# Results for crystals of space group P-3m1 that contain bismuth: volume per atom, density of states near the Fermi level, density and formation energy

Below are volume per atom, density of states near the Fermi level, density and formation energy of 9 crystals of space group P-3m1 that contain bismuth. All values come from PBE calculations run in GPAW.

| crystal | volume per atom (Å³) | DOS within 0.2 eV of the Fermi level (states/eV per atom) | density (g/cm³) | formation energy (eV/atom) |
|---|---|---|---|---|
| Nb2BiSbS4 | 21.58 | 0.24 | 6.201 | −0.8310 |
| Nb2BiAsS4 | 20.77 | 0.29 | 5.975 | −0.7620 |
| Nb2BiPS4 | 20.36 | 0.31 | 5.647 | −0.6713 |
| Ag3Bi2 | 24.94 | 0.44 | 9.874 | 0.0918 |
| Ag2Bi3 | 28.08 | 0.44 | 9.966 | 0.0880 |
| ZnNiBi2 | 22.28 | 0.45 | 10.101 | −0.0172 |
| Pt3Bi2 | 22.87 | 0.56 | 14.566 | −0.1517 |
| NiRuBi2 | 20.49 | 0.70 | 11.707 | 0.1503 |
| NbBiTe2 | 28.08 | 0.94 | 8.235 | −0.1441 |

- As a rule, though not without exceptions, a crystal with a higher density of states near the Fermi level also has a higher density.
- Not every pair follows this. For NbBiTe2 the density of states near the Fermi level is 0.94 states/eV per atom, for ZnNiBi2 it is 0.45 states/eV per atom, yet the density of NbBiTe2, at 8.235 g/cm³, is lower than the 10.101 g/cm³ of ZnNiBi2.
- NbBiTe2 has the highest density of states near the Fermi level (0.94 states/eV per atom), Nb2BiSbS4 the lowest (0.24 states/eV per atom).